## Table of formation energy, effective hole mass and band gap for crystals of 5 elements

The table lists formation energy, effective hole mass and band gap for 11 crystals of 5 elements, calculated at the PBEsol level with Quantum ESPRESSO.

```
crystal       structure  formation energy (eV/atom)  hole mass (mₑ)  band gap (eV)
Al4Cu2AsPSe4       C222                       -0.56             0.4            0.8
La3Y3TaNbO14         P1                       -3.46             1.9            3.2
BaAlPO3F2         P-62c                       -2.49             3.2            0.5
MgZnSiGeP4          I-4                       -0.29             0.3            1.2
AlGaInB5N8           Pm                       -0.63             1.0            2.6
ZrZn2Cu4GeS8       Amm2                       -0.64             0.4            0.5
SrHfSnPbO6       P4/mmm                       -2.45             1.5            2.1
MgZrHfPbO6          I-4                       -2.78             0.9            3.1
ScAlGaBiO6           R3                       -2.41             1.6            2.9
BaSrVGaO6         F-43m                       -2.60             1.2            1.6
Ag2Bi2TeSCl4       Amm2                       -0.59             1.0            1.4
```

The formation energy ranges from -3.46 eV/atom for La3Y3TaNbO14 to -0.29 eV/atom for MgZnSiGeP4. Where the effective hole mass is larger, the formation energy is mostly lower. Compare ScAlGaBiO6 with MgZrHfPbO6: the effective hole mass is 1.6 mₑ against 0.9 mₑ, while the formation energy is -2.41 eV/atom against -2.78 eV/atom, so the formation energy of ScAlGaBiO6 is higher despite its larger effective hole mass. Another counterexample comes from Ag2Bi2TeSCl4, whose effective hole mass (1.0 mₑ) is larger than that of ZrZn2Cu4GeS8 (0.4 mₑ). Its formation energy, however, is higher, at -0.59 eV/atom versus -0.64 eV/atom for ZrZn2Cu4GeS8. For the 6 crystals that contain oxygen, the mean formation energy comes to -2.70 eV/atom, while the other crystals give -0.54 eV/atom.